The mean nearest-neighbour distance and density of crystals that contain nitrogen

Using PET-OMat-S in UPET, we obtain the mean nearest-neighbour distance and density of 13 crystals that contain nitrogen. The table below lists the results. The mean atomic mass in the table is not a result of the calculations but follows from the formula.

| crystal | mean atomic mass (u) | mean nearest-neighbour distance (Å) | density (g/cm³) |
|---|---|---|---|
| Zr5CrN6 (Pmmm) | 49.3 | 2.2369 | 7.0 |
| ScAlGa2N4 (P3m1) | 33.4 | 1.9638 | 4.6 |
| Ga3InN4 (Pc) | 47.5 | 1.9867 | 6.2 |
| Y9Sc2InN12 (C2/m) | 48.9 | 2.3792 | 5.8 |
| Hf2Nb2PC2N (I4/mmm) | 76.5 | 2.2683 | 9.6 |
| Zr2W3N5 (R-3m) | 80.4 | 2.1959 | 12.1 |
| In3P2N (Imm2) | 70.1 | 2.3282 | 5.2 |
| ZrHfTi4N6 (C2/m) | 45.4 | 2.1357 | 7.2 |
| NaLi2Sc3N3Cl3 (Cm) | 26.7 | 2.3094 | 2.9 |
| Mn3Ga2Co3N2 (Pmmm) | 50.9 | 2.0282 | 8.0 |
| ScGaInBN4 (P2/m) | 37.0 | 1.7052 | 4.6 |
| LuN2 (fluorite) | 67.7 | 2.3196 | 8.8 |
| Nb3VN4 (Pmm2) | 48.2 | 2.1662 | 7.7 |

The density is highest for Zr2W3N5, at 12.1 g/cm³, and lowest for NaLi2Sc3N3Cl3, at 2.9 g/cm³. On the whole, the mean atomic mass rises with the density, with some exceptions.

The tendency does not hold for Nb3VN4 and In3P2N. With 7.7 g/cm³ against 5.2 g/cm³, Nb3VN4 has the higher density, yet its mean atomic mass is lower: 48.2 u against 70.1 u. Density equals mean atomic mass over volume per atom. For In3P2N the volume term is 22.489 Å³, for Nb3VN4 it is 10.387 Å³, and this larger volume makes In3P2N the less dense crystal despite its heavier atoms. The mean density is 4.5 g/cm³ among the 4 crystals that contain scandium and 8.0 g/cm³ among the others.